Here you find 10 crystals of space group R-3c that contain oxygen with their elastic constant C12 and lattice parameter c, each calculated with SevenNet-l3i5 in SevenNet.

```json
[
  {"crystal": "Zr3O2", "C12 (GPa)": 175.58, "c (Å)": 15.6811},
  {"crystal": "In2O3", "C12 (GPa)": 135.42, "c (Å)": 14.7866},
  {"crystal": "LiNbO3", "C12 (GPa)": 77.94, "c (Å)": 13.8985},
  {"crystal": "LiTaO3", "C12 (GPa)": 77.14, "c (Å)": 13.7998},
  {"crystal": "Ga2O3", "C12 (GPa)": 164.31, "c (Å)": 13.6220},
  {"crystal": "Al2O3", "C12 (GPa)": 149.80, "c (Å)": 13.1202},
  {"crystal": "Co2O3", "C12 (GPa)": 464.47, "c (Å)": 13.0578},
  {"crystal": "AlInO3", "C12 (GPa)": 224.11, "c (Å)": 12.9947},
  {"crystal": "Sr3LiSbO6", "C12 (GPa)": 70.67, "c (Å)": 11.3360},
  {"crystal": "Sr3LiTaO6", "C12 (GPa)": 75.42, "c (Å)": 11.2916}
]
```

This set of crystals shows no clear link between lattice parameter c and elastic constant C12.